This section reports the Young's modulus, minimum optical phonon frequency, elastic constant C44 and volume per atom of 10 crystals that contain germanium. The values were computed at the MACE-MPA-0 level using MACE.

| crystal | Young's modulus (GPa) | min. optical phonon at Γ (cm⁻¹) | C44 (GPa) | volume per atom (Å³) |
|---|---|---|---|---|
| GdCo2SiGe (I4mm) | 188.18 | 109 | 89 | 15.57 |
| Ti3Pt3Si2Ge (P-6) | 177.13 | 60 | 96 | 15.22 |
| TaVGe2 (R-3m) | 143.63 | 115 | 114 | 16.65 |
| ZrGeN2 (P4/mmm) | 132.30 | −313 | 17 | 12.26 |
| Ni2Pd2SiGe (P-6m2) | 122.50 | −81 | 46 | 13.10 |
| Si4GeSn (P3m1) | 90.65 | 68 | 31 | 23.23 |
| NiMoGe (I4mm) | 87.55 | 80 | 46 | 13.22 |
| Si6GePb2C7 (P3m1) | 78.04 | 15 | 4 | 13.60 |
| Ge3Sn2Te4Se (R3m) | 32.71 | 29 | 12 | 29.47 |
| ZnGeSe3 (R-3) | 24.52 | 49 | 2 | 25.13 |

- The elastic constant C44 ranges from 2 GPa for ZnGeSe3 to 114 GPa for TaVGe2.
- The Young's modulus and the elastic constant C44 tend to increase together.
- The tendency does not hold for ZrGeN2 and NiMoGe. Of the two, ZrGeN2 has the higher Young's modulus, at 132.30 GPa compared with 87.55 GPa. Its elastic constant C44, however, is lower: 17 GPa compared with 46 GPa.
- GdCo2SiGe and TaVGe2 likewise do not follow the tendency. With 188.18 GPa, GdCo2SiGe has a higher Young's modulus than TaVGe2, which reaches 143.63 GPa. The elastic constant C44 of GdCo2SiGe is nonetheless lower, at 89 GPa against 114 GPa.

A negative value in this table denotes an imaginary phonon frequency. An imaginary frequency indicates that the structure is not stable in this form.